# Values of minimum direct gaps calculated for crystals that contain germanium

We calculated the minimum direct gaps of 9 crystals that contain germanium with rev-vdW-DF2 in VASP and list the results below. Geometries come from a separate, earlier relaxation with PBEsol. The mean atomic mass is not a calculated result but follows directly from the chemical formula.

| crystal | minimum direct gap (eV) | mean atomic mass (u) |
|---|---|---|
| TiMnRhGe (F-43m) | 0.227 | 69.6 |
| Ge4Sn2Te3Se3 (Cm) | 0.261 | 95.6 |
| SiGe (P-3m1) | 0.311 | 50.4 |
| Ge3TeSeS (Cm) | 0.319 | 76.1 |
| ZrSiGeN4 (Cm) | 0.323 | 35.4 |
| AlCuGeSe4 (I-4) | 0.988 | 68.4 |
| Ge2SiN4 (R3m) | 1.951 | 32.8 |
| Zn4SiGeO8 (I-4) | 2.487 | 35.0 |
| Si2GeN4 (P2_1/m) | 3.779 | 26.4 |

The smallest minimum direct gap, 0.227 eV, belongs to TiMnRhGe, and the largest, 3.779 eV, to Si2GeN4. Ordered by mean atomic mass, the crystals fall roughly into the reverse order of minimum direct gap. Compared with TiMnRhGe, Ge4Sn2Te3Se3 has a higher mean atomic mass (95.6 u against 69.6 u) but a larger minimum direct gap (0.261 eV against 0.227 eV), contrary to the trend.